This table holds the formation energy and density for 9 crystals of space group Immm that contain silicon. None of it is measured: the numbers were computed with PBE, using the unnamed plane-wave code. No calculation is needed for the mean atomic mass: it follows from the chemical formula. PBE usually gives volumes slightly larger than measured, and so densities slightly too low.

| crystal | formation energy (eV/atom) | density (g/cm³) | mean atomic mass (u) |
|---|---|---|---|
| HfTiSi2O8 | -2.7888 | 5.74 | 34.21 |
| HfSi3O8 | -2.6368 | 5.81 | 32.56 |
| SiGeSn2O8 | -1.7565 | 6.05 | 38.84 |
| Co2PtSi6 | -0.4648 | 6.37 | 53.50 |
| Co4RuSi10 | -0.4173 | 5.14 | 41.18 |
| Ta3WSi8 | -0.3908 | 9.10 | 79.28 |
| Ba3Al2Si2 | -0.3847 | 3.93 | 74.59 |
| Ni2RuSi6 | -0.3830 | 5.12 | 43.00 |
| Ni4PdSi10 | -0.3141 | 4.90 | 41.47 |

On the whole, the mean atomic mass goes up as the formation energy goes up. Expect some exceptions. An exception to watch for is Ni4PdSi10. Its formation energy of -0.3141 eV/atom is above the -0.3908 eV/atom of Ta3WSi8, and still its mean atomic mass (41.47 u) is lower than that of Ta3WSi8 (79.28 u). For the 3 entries that contain oxygen, the mean formation energy comes to -2.3940 eV/atom. For all other entries it is -0.3924 eV/atom.